**Calculated volume per atom, density of states near the Fermi level and density of crystals of space group R3m that contain nitrogen**

The table below gives the volume per atom, density of states near the Fermi level and density of 15 crystals of space group R3m that contain nitrogen, all calculated with PBE in VASP.

```
crystal,volume per atom (Å³),DOS within 0.2 eV of the Fermi level (states/eV per atom),density (g/cm³)
In4As2PN,25.23,0.10,5.38
Ga2In2As3N,23.10,0.10,5.46
Ga3InSb2N2,21.35,0.22,5.79
Ga4As3N,20.71,0.08,5.19
Ga4AsP2N,19.25,0.06,4.63
Al2Ga3As3N2,18.35,0.09,4.67
Al3Ga2As3N2,18.24,0.07,4.31
Ag2HN,13.77,0.20,6.96
B4As3N,12.07,0.04,4.85
Mo3N2,11.32,0.54,9.27
Hf2Ti2MoN5,10.56,0.44,9.73
HfTi3VN5,9.86,0.50,7.46
TiAlCN,9.56,0.07,4.38
GaB4PN4,8.21,0.04,4.04
B5PN4,6.98,0.07,3.36
```

Broadly, the higher the density of states near the Fermi level, the higher the density, though the rule is not strict. There are exceptions, such as Al3Ga2As3N2 compared with B4As3N. The density of states near the Fermi level is higher for Al3Ga2As3N2, at 0.07 states/eV per atom rather than 0.04 states/eV per atom, and yet the density is lower, at 4.31 g/cm³ rather than 4.85 g/cm³.